## Computed distance to the site's neighbours, change in volume per atom and density of states near the Fermi level of point defects in crystals that contain oxygen

The following data cover 11 point defects in crystals that contain oxygen. For each, the table gives the distance to the site's neighbours, change in volume per atom and density of states near the Fermi level, calculated with LDA in VASP 6.6.1.

| crystal | crystal structure | defect | mean distance to neighbours (Å) | change in volume (%) | DOS within 0.4 eV of the Fermi level (states/eV per atom) |
|---|---|---|---|---|---|
| Sr2Cu3Cl2O4 | I4/mmm | Se-doped, cell of 33 atoms | 2.919 | -1.2 | 0.3 |
| BaNbO3 | P6_3/mmc | La-doped, cell of 30 atoms | 2.889 | -0.9 | 0.2 |
| CuO | P4_2/mmc | 6.25% N | 1.871 | -0.4 | 0.5 |
| Ir3RuO8 | C2/m | 12.5% N | 1.919 | 0.1 | 0.4 |
| GeFe2O4 | spinel | Ga-doped, cell of 28 atoms | 1.842 | 0.2 | 0.5 |
| IrRu3O8 | P2/m | 12.5% N | 1.904 | 0.3 | 0.6 |
| BaSrNb2O6 | P4/mmm | 16.7% F | 2.039 | 2.2 | 0.3 |
| TiMnIn2O6 | P-6m2 | Pb-doped, cell of 30 atoms | 2.490 | 2.2 | 0.2 |
| Al4GaCuO8 | F-43m | Ge-doped, cell of 28 atoms | 2.014 | 2.9 | 0.1 |
| VO2 | rutile | 25% W | 1.949 | 4.3 | 0.7 |
| TiVO4 | Pmn2_1 | 6.25% Cl | 2.330 | 4.9 | 0.3 |

The density of states near the Fermi level ranges from 0.1 states/eV per atom for Ge-doped Al4GaCuO8 to 0.7 states/eV per atom for VO2 with 25% W. The distance to the site's neighbours and the density of states near the Fermi level tend to run in opposite directions here. Where the distance to the site's neighbours is larger, the density of states near the Fermi level is mostly lower. Se-doped Sr2Cu3Cl2O4 and Ge-doped Al4GaCuO8 show an exception. The distance to the site's neighbours is larger for Se-doped Sr2Cu3Cl2O4 (2.919 Å, against 2.014 Å for Ge-doped Al4GaCuO8), yet the density of states near the Fermi level of Se-doped Sr2Cu3Cl2O4 is higher: 0.3 states/eV per atom against 0.1 states/eV per atom. The distance to the site's neighbours hardly differs between Ir3RuO8 with 12.5% N and VO2 with 25% W, at 1.919 Å and 1.949 Å. Their densities of states near the Fermi level, 0.4 states/eV per atom and 0.7 states/eV per atom, differ clearly.